Table of effective electron mass, Young's modulus and elastic constant C33 for crystals that contain bromine

The effective electron mass, Young's modulus and elastic constant C33 in this table belong to 10 crystals that contain bromine and result from calculations with PBEsol in VASP 6.6.1.

| crystal | structure | electron mass (mₑ) | Young's modulus (GPa) | C33 (GPa) |
|---|---|---|---|---|
| Zn3Br4F2 | I4/mmm | 0.3 | 40 | 118.44 |
| CsGeBrCl2 | P4/mmm | 0.1 | 40 | 62.46 |
| BaBrF | P4/nmm | 0.5 | 50 | 55.64 |
| Ca2AsBr | R-3m | 0.4 | 53 | 51.15 |
| La2I3Br3 | P-6 | 1.8 | 38 | 51.05 |
| Tl3I2Br | P4/mmm | 0.3 | 26 | 40.95 |
| In3IBr2 | P-6m2 | 0.2 | 13 | 35.70 |
| Cs3RbIBrCl2 | P4/mmm | 0.4 | 15 | 31.69 |
| Cs2Rb2Br2O | I4/mmm | 0.4 | 15 | 31.11 |
| KTlBr2 | P-3m1 | 0.4 | 18 | 31.06 |

As the Young's modulus rises, the elastic constant C33 tends to rise too. Compare KTlBr2 and In3IBr2: the Young's modulus is 18 GPa for KTlBr2 and 13 GPa for In3IBr2, while the elastic constant C33 is 31.06 GPa and 35.70 GPa. So KTlBr2 has the higher Young's modulus but a lower elastic constant C33. Another exception appears for Ca2AsBr and Zn3Br4F2. The Young's modulus of Ca2AsBr is higher than that of Zn3Br4F2, at 53 GPa versus 40 GPa, but Ca2AsBr has a lower elastic constant C33: 51.15 GPa compared with 118.44 GPa. Zn3Br4F2 has the highest elastic constant C33 in the table, 118.44 GPa, and KTlBr2 has the lowest, 31.06 GPa.